We calculate the transverse speed of sound, longitudinal speed of sound and elastic constant C12 of 16 crystals that contain yttrium with SevenNet-0+D3(BJ) in SevenNet 0.13.0 and collect the values in the table below.

```
crystal	structure	transverse speed of sound (km/s)	longitudinal speed of sound (km/s)	C12 (GPa)
YScGaN3	P3m1	3.6	7.271	167
YScAlN3	P3m1	4.4	8.368	163
Y2AlGaO6	R3	3.7	6.649	155
Y4HfSi3O14	R-3m	4.2	7.788	147
YNbSi2O8	I-4	4.0	7.663	144
Y3ScAl4In4N12	P3m1	3.4	6.646	143
YSc3Al4In4N12	P3m1	3.6	6.878	139
YScN2	P4/mmm	4.4	8.022	136
LaY2ScO6	R3	3.2	6.321	130
YGa2InO6	P-3m1	3.2	6.453	129
Y4HfGe3O14	R-3m	3.8	7.050	128
YAlO3	cubic perovskite	4.6	8.129	122
Y2ScInN4	R3m	3.6	6.586	119
YScInN3	P3m1	3.5	6.456	115
Y4Zr3HfO14	R-3m	3.8	6.929	112
Y6ScInN8	R-3m	3.7	6.691	109
```

The longitudinal speed of sound peaks at 8.368 km/s for YScAlN3 and bottoms out at 6.321 km/s for LaY2ScO6. The table shows a tendency for the transverse speed of sound to increase with the longitudinal speed of sound. YScGaN3 breaks the pattern relative to Y2AlGaO6. Its longitudinal speed of sound is higher (7.271 km/s against 6.649 km/s), and still its transverse speed of sound is lower (3.6 km/s against 3.7 km/s). Of the crystals, 6 contain indium. Their mean longitudinal speed of sound is 6.618 km/s, compared with 7.419 km/s for the rest.